Using GPAW 26.7.0 with LDA, I calculated the formation energies of 11 crystals that contain silicon, as listed below. The mean atomic mass was derived from the formula rather than from the runs.

```
crystal	structure	formation energy (eV/atom)	mean atomic mass (u)
Au2HgSiSe4	I-42m	-0.110	117.31
Lu2SiGe	Pmn2_1	-0.865	112.66
HfTa3Si4	Pm	-0.565	104.21
PdPtSi2	Pmn2_1	-0.679	89.42
SiSnAs2	P3m1	0.171	74.16
MoSiGe	Pmn2_1	-0.390	65.55
AuSi4	Ccce	0.179	61.86
Si4GeSn	C222_1	0.076	50.61
TiCoNi2Si2	Pmc2_1	-0.664	46.73
VNiSi	half-Heusler	-0.377	45.91
SiGe3S8	R-3m	-0.450	41.87
```

AuSi4 had the highest formation energy in the table (0.179 eV/atom), and Lu2SiGe had the lowest formation energy (−0.865 eV/atom). I could not see any clear link between the mean atomic mass and the formation energy in these results.